Crystals of space group P2_1/m: bulk modulus and density

Calculated bulk modulus and density for 11 crystals of space group P2_1/m follow. Method: MACE-MPA-0, program: MACE.

<table>
<tr><th>crystal</th><th>bulk modulus (GPa)</th><th>density (g/cm³)</th></tr>
<tr><td>Re2SbS2</td><td>81.7</td><td>10.02</td></tr>
<tr><td>ZnAl2Ni</td><td>95.7</td><td>5.25</td></tr>
<tr><td>NiCuAgSn</td><td>100.0</td><td>9.34</td></tr>
<tr><td>NiPdGe2</td><td>114.1</td><td>8.51</td></tr>
<tr><td>Ni3PtGe4</td><td>122.8</td><td>9.41</td></tr>
<tr><td>GeSn2N4</td><td>139.1</td><td>5.60</td></tr>
<tr><td>FeCo2Pd</td><td>160.3</td><td>9.28</td></tr>
<tr><td>CoPtSiGe</td><td>170.4</td><td>10.36</td></tr>
<tr><td>Hf2TiMoSi2</td><td>177.3</td><td>9.21</td></tr>
<tr><td>CoNi3Si2</td><td>193.3</td><td>7.46</td></tr>
<tr><td>Zr2HfN3</td><td>257.4</td><td>9.26</td></tr>
</table>

Sorting by bulk modulus gives no recognisable pattern in density. The highest density in the table belongs to CoPtSiGe (10.36 g/cm³), the lowest to ZnAl2Ni (5.25 g/cm³).

Calculations like these say nothing about synthesis. Some of the crystals listed exist only on paper.